## Poisson's ratio, basal-plane phonon-limited resistivity at 300 K and elastic constant C44 across crystals of four elements

We run PBEsol calculations in the unnamed code on 6 crystals of four elements and collect their Poisson's ratio, basal-plane phonon-limited resistivity at 300 K and elastic constant C44 in the table below. Whether all of these crystals can be made is something these calculations do not show. A few exist only on paper.

```
crystal    structure  Poisson's ratio  basal-plane phonon-limited resistivity at 300 K (μΩ cm)  C44 (GPa)
Ta2WCN2        P-6m2            0.246                                                    37.36      230.6
WMoSiC          P3m1            0.252                                                    26.62      224.5
TaWMoP3           R3            0.252                                                    19.38      199.5
Nb4Al2CN       P-3m1            0.263                                                    21.32      144.3
Sr2NiCuP2      P-6m2            0.252                                                    13.46       42.7
SrMg2InGe       I4mm            0.211                                                    13.74       37.8
```

The elastic constant C44 runs from 37.8 GPa for SrMg2InGe up to 230.6 GPa for Ta2WCN2. Basal-plane phonon-limited resistivity at 300 K and elastic constant C44 tend to move together here: a higher basal-plane phonon-limited resistivity at 300 K usually comes with a higher elastic constant C44. Take Nb4Al2CN and TaWMoP3. The basal-plane phonon-limited resistivity at 300 K of Nb4Al2CN is higher, 21.32 μΩ cm against 19.38 μΩ cm, but its elastic constant C44, 144.3 GPa, is lower than that of TaWMoP3, 199.5 GPa. If we split the table, the 3 crystals that contain tungsten average 218.2 GPa in elastic constant C44, while the rest average 74.9 GPa.